## Crystals with the fcc structure: Grüneisen parameter, elastic constant C12 and lattice parameter a

Calculated values of Grüneisen parameter, elastic constant C12 and lattice parameter a are given for 11 crystals with the fcc structure. All calculations were carried out in Quantum ESPRESSO at the PBEsol level.

<table>
<tr><th>crystal</th><th>Grüneisen parameter at 300 K</th><th>C12 (GPa)</th><th>a (Å)</th></tr>
<tr><td>Au</td><td>3.151</td><td>168.7</td><td>4.078</td></tr>
<tr><td>Re</td><td>2.663</td><td>293.3</td><td>3.880</td></tr>
<tr><td>Pt</td><td>2.557</td><td>258.3</td><td>3.913</td></tr>
<tr><td>Ag</td><td>2.449</td><td>106.2</td><td>4.056</td></tr>
<tr><td>Ir</td><td>2.440</td><td>259.3</td><td>3.830</td></tr>
<tr><td>Hf</td><td>1.228</td><td>89.2</td><td>4.422</td></tr>
<tr><td>Zr</td><td>1.113</td><td>83.3</td><td>4.464</td></tr>
<tr><td>Ti</td><td>1.082</td><td>102.1</td><td>4.056</td></tr>
<tr><td>Ca</td><td>1.051</td><td>15.6</td><td>5.453</td></tr>
<tr><td>Y</td><td>0.938</td><td>31.9</td><td>4.972</td></tr>
<tr><td>Li</td><td>0.832</td><td>12.5</td><td>4.322</td></tr>
</table>

A tendency is seen for the Grüneisen parameter to be larger where the elastic constant C12 is higher. Against this tendency, the Grüneisen parameter of Ir (2.440) is smaller than that of Au (3.151), even though the elastic constant C12 of Ir (259.3 GPa) is higher than that of Au (168.7 GPa). Of all entries, Au has the largest Grüneisen parameter, at 3.151, and Li the smallest, at 0.832.